Each of the 19 tellurium vacancies below was calculated with r2SCAN in VASP, and the table gives the resulting gap between filled and empty levels, maximum shift of a host atom, outward shift of the neighbours and defect formation energy.

```
crystal	crystal structure	defect	gap between filled and empty levels (eV)	max. shift of a host atom (Å)	mean outward shift of neighbours (Å)	defect formation energy (eV)
SnPbTeS	R3m	Te vacancy, cell of 27 atoms	0.000	0.725	-0.2	2.07
Ge4SnTe4S	R3m	Te vacancy (site 4 of 4), cell of 29 atoms	0.000	0.518	-0.2	2.50
CrGeTe3	–	Te vacancy, sheet, cell of 29 atoms	0.112	0.557	0.0	1.70
Ge2Sn4Te3Se3	P3m1	Te vacancy (site 3 of 3), cell of 35 atoms	0.251	0.530	0.0	2.18
Ge6Te5Se	Cm	Te vacancy (site 1 of 5), cell of 35 atoms	0.277	0.710	-0.1	2.48
GeSb2Te2Se2	–	Te vacancy (3-fold site), sheet, cell of 27 atoms	0.643	0.399	-0.2	1.36
Cd5Te4S	R3m	Te vacancy (site 4 of 4), cell of 29 atoms	0.740	0.917	-0.4	2.88
MgPbTeSe	R3m	Te vacancy, cell of 27 atoms	0.756	0.397	-0.1	1.92
K2Te	antifluorite	Te vacancy, cell of 23 atoms	0.762	0.034	0.0	0.60
MgTe	P6_422	Te vacancy, cell of 23 atoms	0.812	0.353	-0.3	2.11
Cd5Te4Se	R3m	Te vacancy (site 3 of 4), cell of 29 atoms	0.862	0.865	-0.4	2.89
Na4Ag4Te2SeS	I4mm	Te vacancy, cell of 23 atoms	0.905	0.341	-0.1	2.22
Zn4TeSeS2	P3m1	Te vacancy (site 1 of 2), cell of 47 atoms	0.984	0.667	-0.4	2.24
Zn3Te2Se	P3m1	Te vacancy (site 3 of 4), cell of 35 atoms	1.039	0.827	-0.4	3.44
Zn4Te2SeS	P3m1	Te vacancy (site 2 of 2), cell of 31 atoms	1.177	1.088	-0.1	3.13
Zn6Te5Se	P31m	Te vacancy (site 1 of 2), cell of 35 atoms	1.367	0.760	-0.3	3.57
Mg2Cd3Te5	R3m	Te vacancy (site 2 of 5), cell of 29 atoms	1.440	1.113	-0.3	3.60
MgCdTe2	P3m1	Te vacancy (next to 3 Cd and 1 Mg), cell of 35 atoms	1.574	1.445	-0.2	3.04
MgZn2Te3	Imm2	Te vacancy (next to 2 Mg and 2 Zn), cell of 29 atoms	2.041	1.004	-0.3	3.52
```

Of the crystals in the table, the Te vacancy in Mg2Cd3Te5 has the highest defect formation energy, 3.60 eV, and the Te vacancy in K2Te the lowest, 0.60 eV. As a tendency, the crystals with the larger maximum shifts of a host atom are also those with the higher defect formation energies, with some exceptions. This does not hold for the Te vacancy in SnPbTeS against the Te vacancy in Ge4SnTe4S. With 0.725 Å its maximum shift of a host atom is larger than the 0.518 Å of the Te vacancy in Ge4SnTe4S, but its defect formation energy is lower: 2.07 eV compared with 2.50 eV. Each defect is neutral, and its energy assumes that atoms are exchanged with the pure elements.